**Table of longitudinal speed of sound and lattice parameter a for crystals of space group P-4m2**

The table lists the longitudinal speed of sound and lattice parameter a of 20 crystals of space group P-4m2, calculated with GFN1-xTB in tblite.

```
crystal	longitudinal speed of sound (km/s)	a (Å)
SiGeC6	11.7	2.80
B2PN	12.5	2.93
B2AsN	9.6	3.03
TiSi3C4	9.5	3.17
B2AsP	8.9	3.29
Si2GeC	7.7	3.59
Al4AsP3	6.6	3.93
Al4As3P	5.6	3.94
GaAlAs2	4.7	4.02
Ga3AlAs4	4.2	4.05
GaInP2	5.2	4.07
AlGaIn2P4	5.4	4.08
Ga3InAs4	4.2	4.10
GaInAsP	4.5	4.11
SiGe2Sn	4.8	4.17
AlIn3P4	5.0	4.17
AlIn5P6	5.0	4.19
HfTi3S8	5.3	4.23
In3AsP2	4.2	4.24
SiGeSn2	4.2	4.31
```

Crystals with a larger lattice parameter a tend to have a lower longitudinal speed of sound. HfTi3S8 and Ga3AlAs4 are one exception to this tendency: HfTi3S8 has the larger lattice parameter a (4.23 Å against 4.05 Å), yet its longitudinal speed of sound is higher (5.3 km/s against 4.2 km/s). AlIn5P6 and Ga3InAs4 also depart from the tendency. Although AlIn5P6 has the larger lattice parameter a of the two (4.19 Å against 4.10 Å), its longitudinal speed of sound of 5.0 km/s is higher than the 4.2 km/s found for Ga3InAs4. For the 3 crystals that contain boron, the mean longitudinal speed of sound is 10.3 km/s, against 5.8 km/s for the rest.